**Table of maximum shift of a host atom and outward shift of the neighbours for strontium vacancies**

For 9 strontium vacancies I ran PBE calculations in GPAW to get the maximum shift of a host atom and outward shift of the neighbours. The values are in the table.

| crystal | crystal structure | defect | max. shift of a host atom (Å) | mean outward shift of neighbours (Å) |
|---|---|---|---|---|
| SrI2 | fluorite | Sr vacancy, cell of 23 atoms | 0.12 | 0.12 |
| SrS | rock salt | Sr vacancy, cell of 31 atoms | 0.11 | 0.11 |
| SrGa2H2 | P-3m1 | Sr vacancy, cell of 29 atoms | 0.10 | 0.06 |
| SrGe2 | CdI2 type | Sr vacancy, cell of 26 atoms | 0.06 | -0.02 |
| Sr2ZrSnO6 | I4/m | Sr vacancy, cell of 29 atoms | 0.27 | 0.13 |
| BaSrF4 | Pmn2_1 | Sr vacancy, cell of 23 atoms | 0.50 | 0.24 |
| SrLi4 | P6_3/mmc | Sr vacancy, cell of 29 atoms | 0.08 | 0.00 |
| Ba3SrS4 | Pm-3m | Sr vacancy, cell of 31 atoms | 0.27 | 0.27 |
| SrCaBr4 | R-3m | Sr vacancy, cell of 23 atoms | 0.13 | 0.11 |

As a rough rule, a larger outward shift of the neighbours comes with a larger maximum shift of a host atom in these crystals. I note the Sr vacancy in SrI2 as an exception. Against the Sr vacancy in SrCaBr4, it has the larger outward shift of the neighbours (0.12 Å against 0.11 Å), while its maximum shift of a host atom is smaller (0.12 Å against 0.13 Å).